We look at 13 point defects in crystals that contain nitrogen. Their distance to the site's neighbours and change in volume per atom were calculated with LDA. The code was SIESTA 5.4.2.

| crystal | crystal structure | defect | mean distance to neighbours (Å) | change in volume (%) |
|---|---|---|---|---|
| Ta2NbN3 | P-62c | 25% V | 2.0962 | −2.9 |
| InN | zinc blende | Ti-doped, cell of 32 atoms | 1.9364 | −1.1 |
| Y2Sc3N5 | Immm | 10% C | 2.3228 | 1.1 |
| GaIn3N4 | P-43m | 6.25% C | 2.1002 | 0.5 |
| ZnSiN2 | R3m | 25% B | 1.4563 | −5.5 |
| PtN2 | Pa-3 | Au-doped, cell of 24 atoms | 2.1410 | 1.8 |
| Sc3Al2N5 | Immm | 10% C | 2.1324 | 1.3 |
| Al2PN | R3m | 14.3% S | 2.2894 | −0.9 |
| Ti4NbN5 | Immm | 10% O | 2.1967 | 0.4 |
| BN | Fmm2 | O-doped, cell of 24 atoms | 1.4770 | −5.3 |
| In4PN3 | Pmm2 | 25% Hg | 2.2836 | 1.9 |
| HfTi5N6 | P2/m | 20% W | 2.1312 | 1.2 |
| TiN | rock salt | 12.5% Pd | 2.2205 | 2.9 |

- The change in volume per atom ranges from −5.5 % for ZnSiN2 with 25% B to 2.9 % for TiN with 12.5% Pd.
- As a rule, a larger change in volume per atom comes with a larger distance to the site's neighbours. The rule is not strict.
- Sc3Al2N5 with 10% C and Al2PN with 14.3% S are one exception. The change in volume per atom of Sc3Al2N5 with 10% C is larger (1.3 % against −0.9 %). But its distance to the site's neighbours is smaller (2.1324 Å against 2.2894 Å).
- 3 crystals here contain titanium. Their mean change in volume per atom is 1.5 %. For the others, it is −0.9 %.